Mean nearest-neighbour distance and band gap in a set of crystals that contain oxygen

We calculated the mean nearest-neighbour distance and band gap of 11 crystals that contain oxygen with PBEsol, using Quantum ESPRESSO, and the results are collected in the table. Calculations with PBEsol generally underestimate band gaps relative to measured ones.

| crystal | mean nearest-neighbour distance (Å) | band gap (eV) |
|---|---|---|
| AlO (Immm) | 1.89 | 1.801 |
| HfTi2Pb3O9 (Cmmm) | 2.09 | 2.089 |
| HfMoO5 (Pmn2_1) | 1.88 | 0.791 |
| Rb2MoO4 (C2/m) | 2.07 | 4.420 |
| K3W4O12 (Im-3m) | 2.07 | 0.000 |
| KZn2BCl2O3 (R32) | 1.89 | 3.824 |
| V2AlGaO6 (R3) | 1.91 | 0.000 |
| LiTiO2 (R-3m) | 2.05 | 0.000 |
| V4Al2CO (P-3m1) | 2.19 | 0.000 |
| Cu5Au3O4 (C2) | 1.88 | 0.250 |
| Mn2CdSiO6 (P-3m1) | 1.88 | 0.000 |

The band gap and the mean nearest-neighbour distance do not appear to be connected in any evident way here.